# Table of work function, density of states near the Fermi level and surface energy for films that contain molybdenum

Calculations with PBE in CP2K give the work function, density of states near the Fermi level and surface energy for each of the 9 films that contain molybdenum in the table.

```
crystal         crystal structure    film  work function (eV)  DOS within 0.2 eV of the Fermi level (states/eV per atom)  surface energy (J/m²)
NbMoN2(11-20)            P6_3/mmc   4.4 Å                 3.8                                                       0.82                   2.60
TaMoN(100)                 P4/nmm   7.7 Å                 4.0                                                       0.67                   3.22
W3Mo2(100)                   C2/m  19.5 Å                 4.3                                                       0.69                   3.50
Nb3W2Mo(11-20)               P3m1   6.8 Å                 4.6                                                       1.05                   2.69
MoP(11-20)              NiAs type  12.9 Å                 4.7                                                       0.58                   1.71
CoNiCuMo(100)               I-4m2   7.2 Å                 4.7                                                       1.03                   2.40
MoGe2(101)                 I4/mmm   6.2 Å                 4.8                                                       0.76                   1.59
WMoSi4(110)                  C2/m   8.9 Å                 5.1                                                       0.46                   2.21
IrMoO5(010)                  Amm2   5.9 Å                 5.6                                                       0.41                   0.75
```

No crystal in the table has a work function above that of IrMoO5(010), which is 5.6 eV, and none has one below that of NbMoN2(11-20), which is 3.8 eV. Crystals with a higher surface energy tend to have a smaller work function, though not without exception. An exception can be seen in W3Mo2(100) and NbMoN2(11-20). With a surface energy of 3.50 J/m² against 2.60 J/m², W3Mo2(100) has the higher surface energy, and still its work function is larger: 4.3 eV against 3.8 eV for NbMoN2(11-20).